The table below lists formation energy and minimum direct gap for 9 crystals of space group I-42m. These are calculated values, obtained with r2SCAN using VASP 6.6.1.

| crystal | formation energy (eV/atom) | minimum direct gap (eV) |
|---|---|---|
| Ag2HgSiTe4 | -0.1353 | 0.19 |
| ScTi2AuO6 | -2.6877 | 1.38 |
| ScTi2AgO6 | -2.8727 | 2.07 |
| GaCd2AuS4 | -0.6247 | 0.77 |
| CaBe3O4 | -2.7569 | 5.70 |
| CdCu2SnTe4 | -0.2778 | 0.16 |
| ZrHf2SnS8 | -1.3007 | 1.60 |
| Mg2GaCuTe4 | -0.6673 | 1.31 |
| ScTi2CuO6 | -2.8265 | 0.93 |

In most cases, a crystal whose minimum direct gap is larger has a formation energy that is lower. An example that does not fit is ZrHf2SnS8 against ScTi2CuO6: 1.60 eV against 0.93 eV in minimum direct gap, but -1.3007 eV/atom against -2.8265 eV/atom in formation energy, so the formation energy of ZrHf2SnS8 is higher. The 4 crystals that contain oxygen have a mean formation energy of -2.7859 eV/atom, while the rest average -0.6012 eV/atom. Ag2HgSiTe4 has the highest formation energy, at -0.1353 eV/atom, while ScTi2AgO6 has the lowest, at -2.8727 eV/atom.